**Table of point defects in crystals that contain tellurium with their outward shift of the neighbours and maximum shift of a host atom**

The following table collects calculated outward shift of the neighbours and maximum shift of a host atom for 18 point defects in crystals that contain tellurium. We obtain them with PET-OMAD-S in UPET.

```
crystal,crystal structure,defect,mean outward shift of neighbours (Å),max. shift of a host atom (Å)
GaInTeSe,–,"Se-on-Te antisite, sheet, cell of 36 atoms",-0.028,0.047
FeTe2,Pnnm,"Fe vacancy, cell of 23 atoms",0.017,0.058
Pb4TeSeS2,C2/m,"S-on-Se antisite, cell of 32 atoms",-0.060,0.070
Ge6Te3SeS2,P1,"Ge-on-S antisite (site 1 of 2), cell of 24 atoms",-0.025,0.095
Pb4Te3Se,R-3m,"Se-on-Te antisite (site 2 of 2), cell of 32 atoms",-0.102,0.104
HfTe2,–,"Te-on-Hf antisite, sheet, cell of 36 atoms",0.089,0.120
GaInTe2,P4/mmm,"Ga vacancy, cell of 31 atoms",0.115,0.126
LaLuTe6,–,"La vacancy, sheet, cell of 31 atoms",-0.090,0.132
Ge3TeSeS,Cm,"Se-on-Te antisite, cell of 24 atoms",-0.075,0.142
CdHg2Te3,P3m1,"Cd-on-Te antisite (next to 4 Hg), cell of 24 atoms",0.061,0.158
HgZnTe2,P6_3mc,"Zn-on-Hg antisite, cell of 32 atoms",-0.136,0.161
Zn4Cd4Te7S,Cm,"Zn vacancy (site 2 of 4), cell of 31 atoms",-0.034,0.256
ZnHg2Te3,Cm,"Zn vacancy (site 1 of 2), cell of 23 atoms",-0.207,0.283
CdHg5Te6,P31m,"Hg vacancy (site 1 of 2), cell of 35 atoms",-0.341,0.356
Hg2TeSe,P-4m2,"Hg-on-Se antisite, cell of 32 atoms",0.391,0.416
Ir3Te4Se4,P-1,"Te-on-Ir antisite (site 1 of 3), cell of 33 atoms",0.335,0.547
ZnTe,P6_222,"Te vacancy, cell of 23 atoms",0.032,1.623
CdHgTeS,P-4m2,"Te vacancy (next to 4 Hg), cell of 31 atoms",-0.536,3.234
```

The data give no clear link between the outward shift of the neighbours and the maximum shift of a host atom. The outward shift of the neighbours ranges from -0.536 Å for the Te vacancy in CdHgTeS to 0.391 Å for the Hg-on-Se antisite in Hg2TeSe. Splitting the table, we find a mean outward shift of the neighbours of -0.213 Å for the 4 crystals that contain cadmium and of 0.018 Å for all others.